# Mean nearest-neighbour distance and density across crystals that contain tin

The rows hold 11 crystals that contain tin. Their mean nearest-neighbour distance and density are calculated values, obtained with PET-MAD-S 1.6 in UPET. The mean atomic mass is not a calculated result. It follows from the formula.

```
crystal      structure  mean atomic mass (u)  mean nearest-neighbour distance (Å)  density (g/cm³)
GeSn3O8          I-42m                    46                                1.928             7.09
Mg2TiSnO6           R3                    31                                1.972             4.80
Hf3Sn3N8          R-3m                    72                                2.107             9.08
HfTiSnPbO6       F-43m                    65                                2.145             8.26
Sn3PbF8          Pm-3m                    60                                2.524             5.96
Cu3Ag2PdSn2         Pm                    94                                2.723             9.77
CuAgAu2Sn2        Immm                   134                                2.746            11.52
In5Ag4Sn3           Cm                   113                                2.929             8.24
Cd2Sn2Te3Se       C2/m                   116                                2.999             6.62
Sn2TeSe           C2/m                   111                                3.070             6.16
InSn         CsCl type                   117                                3.247             7.36
```

Sort the rows by mean nearest-neighbour distance, and the mean atomic mass mostly rises along with it. Sn2TeSe breaks the tendency. With 3.070 Å, its mean nearest-neighbour distance is larger than the 2.746 Å of CuAgAu2Sn2. Its mean atomic mass of 111 u is lower than the 134 u of CuAgAu2Sn2. The mean nearest-neighbour distance ranges from 1.928 Å for GeSn3O8 to 3.247 Å for InSn.